This table covers 7 crystals that contain aluminium. Listed are shear modulus and Debye temperature, calculated at the SevenNet-0+D3(BJ) level with SevenNet.

| crystal | shear modulus (GPa) | elastic Debye temperature (K) |
|---|---|---|
| Al2SbAs (Pmm2) | 21.6 | 261.84 |
| Al2Ga2SbAs3 (R3m) | 22.6 | 255.37 |
| Al2Ga3InN6 (P31m) | 89.9 | 593.41 |
| Al5Sb4As (Imm2) | 19.4 | 238.51 |
| Sc5AlN6 (C2/m) | 116.5 | 776.72 |
| ScAl2InO6 (R3) | 91.0 | 648.74 |
| AlInO3 (R3c) | 86.9 | 574.98 |

Sc5AlN6 has the highest Debye temperature, 776.72 K, and Al5Sb4As the lowest, 238.51 K. In most pairs of crystals, the one with the higher Debye temperature also has the higher shear modulus.

Al2SbAs and Al2Ga2SbAs3 do not fit this pattern. Debye temperature is higher for Al2SbAs (261.84 K against 255.37 K), while its shear modulus is lower (21.6 GPa against 22.6 GPa). The 3 crystals that contain antimony have a mean Debye temperature of 251.91 K. The others average 648.46 K.